A worked example: density and c-axis product of resistivity and mean free path in crystals of space group R-3m

Each row of the table is one of 7 crystals of space group R-3m, and the columns give the density and c-axis product of resistivity and mean free path. These values were obtained by calculation with PBEsol in VASP.

```
crystal,density (g/cm³),c-axis product of resistivity and mean free path (×10⁻¹⁶ Ω m²)
W4Mo,17.633,7.748
IrRu3,15.187,4.568
TaMo3,12.278,7.630
Lu,10.631,12.031
CuAgSn,8.541,21.095
ZrTiC2,5.971,24.084
TiNbSi2,5.036,18.135
```

A crystal with a larger c-axis product of resistivity and mean free path will, more often than not, have a lower density. W4Mo and IrRu3 run against this tendency. W4Mo has the larger c-axis product of resistivity and mean free path of the two (7.748 ×10⁻¹⁶ Ω m² and 4.568 ×10⁻¹⁶ Ω m²), while its density is higher (17.633 g/cm³ and 15.187 g/cm³).

Scanning the density column, you will find the largest value for W4Mo, at 17.633 g/cm³, and the smallest for TiNbSi2, at 5.036 g/cm³. Compare W4Mo and TaMo3. Their c-axis product of resistivity and mean free path is almost identical (7.748 ×10⁻¹⁶ Ω m² and 7.630 ×10⁻¹⁶ Ω m²), while their density differs clearly (17.633 g/cm³ and 12.278 g/cm³).